## Table of elastic constant C12, density and volume per atom for crystals with the zinc-blende structure

I ran rSCAN calculations in VASP 6.6.1 for 8 crystals with the zinc-blende structure, and the table gives their elastic constant C12, density and volume per atom. Mean atomic masses are taken from the formulas and are not calculated results.

```
crystal	C12 (GPa)	density (g/cm³)	volume per atom (Å³)	mean atomic mass (u)
TiC	157.9	3.796	13.1	30
SiGe	52.9	3.904	21.4	50
ZrC	137.4	5.219	16.4	52
GaAs	50.8	5.288	22.7	72
GaSb	34.6	5.508	28.9	96
InAs	42.1	5.524	28.5	95
SnC	99.0	6.758	16.1	65
TaGe	89.2	8.525	24.7	127
```

Crystals with a larger volume per atom mostly have a lower elastic constant C12. Against this trend, ZrC has an elastic constant C12 of 137.4 GPa, which is higher than the 99.0 GPa of SnC, although its volume per atom of 16.4 Å³ is larger than the 16.1 Å³ of SnC.